**Crystals that contain cadmium compared by elastic constant C12, shear modulus, elastic constant C11 and maximum zone-centre phonon frequency without LO shift**

The table lists the elastic constant C12, shear modulus, elastic constant C11 and maximum zone-centre phonon frequency without LO shift of 13 crystals that contain cadmium, calculated with Stillinger-Weber in LAMMPS 22 Jul 2025.

| crystal | C12 (GPa) | shear modulus (GPa) | C11 (GPa) | max. phonon at Γ, no LO shift (cm⁻¹) |
|---|---|---|---|---|
| ZnCd2S3 (P3m1) | 45.3 | 40.11 | 133.5 | 442.7 |
| Zn3CdTeS3 (P3m1) | 76.3 | 38.30 | 165.5 | 443.7 |
| Cd4Se3S (P3m1) | 34.2 | 33.50 | 102.0 | 358.8 |
| Cd5Hg3SeS7 (P3m1) | 41.0 | 32.91 | 109.0 | 377.7 |
| Cd6TeSe3S2 (P31m) | 34.0 | 31.79 | 98.2 | 356.4 |
| Zn2Cd2Te2SeS (P3m1) | 38.5 | 28.28 | 94.6 | 410.4 |
| Zn3Cd2Te2Se3 (R3m) | 44.1 | 26.44 | 101.0 | 312.2 |
| Cd5HgTeSe5 (P3m1) | 33.6 | 25.95 | 85.4 | 254.2 |
| Zn6CdTe4Se3 (R3m) | 51.0 | 25.50 | 108.6 | 316.2 |
| ZnCd4Te3Se2 (R3m) | 33.0 | 24.20 | 83.1 | 288.8 |
| Cd5HgTe4Se2 (P3m1) | 32.8 | 21.15 | 75.5 | 236.6 |
| ZnCdTe2 (P3m1) | 37.1 | 20.41 | 83.3 | 265.3 |
| Cd3Hg3Te4Se2 (P3m1) | 32.6 | 19.22 | 73.5 | 241.2 |

- Zn3CdTeS3 has the highest elastic constant C12 in the table, 76.3 GPa. Cd3Hg3Te4Se2 has the lowest elastic constant C12, 32.6 GPa.
- Crystals with a higher elastic constant C11 mostly have a higher elastic constant C12.
- Compare Cd4Se3S and Zn2Cd2Te2SeS: Cd4Se3S has the higher elastic constant C11 (102.0 GPa, 94.6 GPa), but the lower elastic constant C12 (34.2 GPa, 38.5 GPa).